Poisson's ratio, estimated Vickers hardness, Debye temperature and bulk modulus for a set of crystals that contain germanium

This table gives the Poisson's ratio, estimated Vickers hardness, Debye temperature and bulk modulus of 9 crystals that contain germanium. The figures were calculated, using PBEsol within the unnamed code.

| crystal | Poisson's ratio | estimated Vickers hardness (GPa) | elastic Debye temperature (K) | bulk modulus (GPa) |
|---|---|---|---|---|
| Ge11Sn3 (R3m) | 0.2468 | 5.44 | 290.4 | 59.1 |
| SiGe2Sn (Pmm2) | 0.2380 | 6.08 | 324.9 | 63.4 |
| SiGe (P2_1) | 0.1889 | 8.13 | 430.1 | 68.6 |
| SiGe5 (P-3m1) | 0.2099 | 7.92 | 384.0 | 72.9 |
| GeSn2C (P3m1) | 0.3122 | 4.80 | 271.2 | 75.0 |
| Ge7C (Pmn2_1) | 0.2386 | 7.57 | 369.8 | 79.2 |
| Si6GeSn (Cm) | 0.2341 | 7.98 | 463.9 | 81.8 |
| Si9Ge2Sn (Cm) | 0.2290 | 8.31 | 482.1 | 83.1 |
| Si4GeC (P3m1) | 0.2751 | 7.73 | 514.7 | 96.7 |

The Poisson's ratio ranges from 0.1889 for SiGe up to 0.3122 for GeSn2C. There is a tendency, rather than a strict rule, for a higher Poisson's ratio to accompany a lower estimated Vickers hardness.

Compare Si4GeC with SiGe2Sn. The Poisson's ratio is 0.2751 for Si4GeC and 0.2380 for SiGe2Sn, so Si4GeC has the higher Poisson's ratio, but its estimated Vickers hardness is higher: 7.73 GPa against 6.08 GPa. Compare SiGe2Sn and Si6GeSn: their Poisson's ratios are almost equal, at 0.2380 and 0.2341, whereas their estimated Vickers hardnesses differ markedly, at 6.08 GPa and 7.98 GPa.